# Summary of Young's modulus, density and elastic constant C11 for crystals of space group F-43m

Using GPAW with PBEsol, we calculated the Young's modulus, density and elastic constant C11 of 10 crystals of space group F-43m. The table summarizes the values. The mean atomic mass column follows from the chemical formula and does not depend on the calculations.

```
crystal,Young's modulus (GPa),density (g/cm³),mean atomic mass (u),C11 (GPa)
CsNaGeBr6,14,3.697,78.7,26.7
Li2ZnGe,102,4.456,38.0,86.5
Li2GaPt,95,8.501,69.7,111.0
LuYAgOs,121,11.706,140.5,164.2
TiAlCuPt,126,9.779,83.4,195.6
TiAlAgIr,118,10.368,93.7,206.1
AlCoNiRu,196,8.563,61.4,244.6
TaRuWMo,320,15.110,140.5,453.4
TiTaIrMo,318,13.933,129.2,465.1
TiVIrMo,316,11.327,96.7,468.2
```

Of the crystals in the table, TiVIrMo has the highest elastic constant C11, at 468.2 GPa, and CsNaGeBr6 has the lowest, at 26.7 GPa. The elastic constant C11 and the Young's modulus mostly move in the same direction. A crystal with a higher elastic constant C11 usually also has a higher Young's modulus.

Compare TiVIrMo and TaRuWMo: the elastic constant C11 is higher for TiVIrMo (468.2 GPa as opposed to 453.4 GPa), yet the Young's modulus of TiVIrMo is lower, at 316 GPa against 320 GPa. Averaged over the 3 crystals that contain molybdenum, the elastic constant C11 is 462.2 GPa, compared with 147.8 GPa for the rest.